# Maximum atomic spin moment, density of states near the Fermi level and degree of spin polarisation near the Fermi level of crystals that contain vanadium

The table lists maximum atomic spin moment, density of states near the Fermi level and degree of spin polarisation near the Fermi level for 8 crystals that contain vanadium. All values were calculated with SCAN in VASP. Geometries come from a prior relaxation with r2SCAN.

```
crystal            max. spin moment of an atom (μB)  DOS within 0.2 eV of the Fermi level (states/eV per atom)  degree of spin polarisation (%)
Sr2TiVO6 (P4/mmm)                               1.0                                                        0.2                             99.5
Ba2TiVO6 (P4/mmm)                               1.0                                                        0.2                            100.0
Zr2HfVN4 (C2/m)                                 2.0                                                        0.2                             40.2
Sr2VO4 (I4/mmm)                                 1.0                                                        0.3                             97.5
V2CoNi2Si4 (P3m1)                               0.7                                                        0.4                             50.1
V3MoO6 (R3)                                     1.8                                                        0.6                             39.7
VPt4Ge (P-6m2)                                  1.5                                                        0.8                             41.5
V3Cu (Pm-3n)                                    0.4                                                        1.1                             27.6
```

Averaged over the 4 crystals that contain oxygen, the density of states near the Fermi level is 0.3 states/eV per atom. The remaining crystals average 0.6 states/eV per atom. On the whole, degree of spin polarisation near the Fermi level runs against density of states near the Fermi level: where the density of states near the Fermi level is higher, the degree of spin polarisation near the Fermi level tends to be lower. The trend does not hold for Sr2VO4 and Zr2HfVN4. Although the density of states near the Fermi level of Sr2VO4 is higher (0.3 states/eV per atom versus 0.2 states/eV per atom), its degree of spin polarisation near the Fermi level is higher (97.5 % versus 40.2 %).